We calculated the minimum direct gaps of 14 crystals of three elements with revTPSS, using VASP. The results are listed below. Before the calculations, each structure was relaxed using PBE+D3(BJ). Unlike the other columns, the mean atomic mass is fixed by the formula alone.

\begin{tabular}{lrrr}
\hline
crystal & structure & minimum direct gap (eV) & mean atomic mass (u) \\
\hline
MgI2O6 & P3 & 3.198 & 41.57 \\
Mo2SeS3 & P3m1 & 1.341 & 61.18 \\
TiPtS4 & P2/m & 0.361 & 61.86 \\
Al2TeSe & R3m & 1.591 & 65.13 \\
Sn2SeS3 & Pmc2\_1 & 0.923 & 68.76 \\
MoSeS & P6\_3mc & 1.598 & 68.99 \\
HfSnS4 & P-3m1 & 1.677 & 70.91 \\
Zr2Se3S & Cm & 0.242 & 75.24 \\
W3MoS8 & Imm2 & 1.532 & 75.33 \\
HfSeS & P3m1 & 1.632 & 96.51 \\
WSeS & Imm2 & 1.385 & 98.29 \\
WSeS & P6\_3mc & 1.712 & 98.29 \\
Mo2Te3Se & P3m1 & 0.916 & 108.95 \\
SnPbAs2 & R3m & 0.446 & 118.94 \\
\hline
\end{tabular}

Sorting the rows by minimum direct gap leaves the mean atomic mass without any recognisable pattern. Sn2SeS3 and Mo2Te3Se share almost the same minimum direct gap (0.923 eV and 0.916 eV). The mean atomic mass still differs clearly, 68.76 u for Sn2SeS3 against 108.95 u for Mo2Te3Se. Of all entries, MgI2O6 has the largest minimum direct gap (3.198 eV) and Zr2Se3S the smallest minimum direct gap (0.242 eV).